The table below collects the minimum optical phonon frequency, elastic constant C11 and Young's modulus of 7 crystals of space group P-42_1m, all of which were calculated with PBE in the unnamed plane-wave code.

```
crystal     min. optical phonon at Γ (cm⁻¹)  C11 (GPa)  Young's modulus (GPa)
TiRuO4                                96.88     301.10                    253
Lu2Si3N4O3                            52.16     294.42                    226
AlGaWO6                               63.04     280.87                    284
La2Si3N4O3                            69.73     274.15                    206
TiNbO4                               105.80     267.14                    245
AlGaTeO6                             126.32     255.20                    278
AlGaSeO6                             127.14     252.34                    281
```

Looking across the table, the elastic constant C11 is mostly lower where the minimum optical phonon frequency is higher, even if this does not hold for every pair of crystals. TiRuO4 runs against this tendency: its minimum optical phonon frequency of 96.88 cm⁻¹ is higher than that of AlGaWO6 (63.04 cm⁻¹), yet its elastic constant C11, 301.10 GPa, is higher than the 280.87 GPa found for AlGaWO6.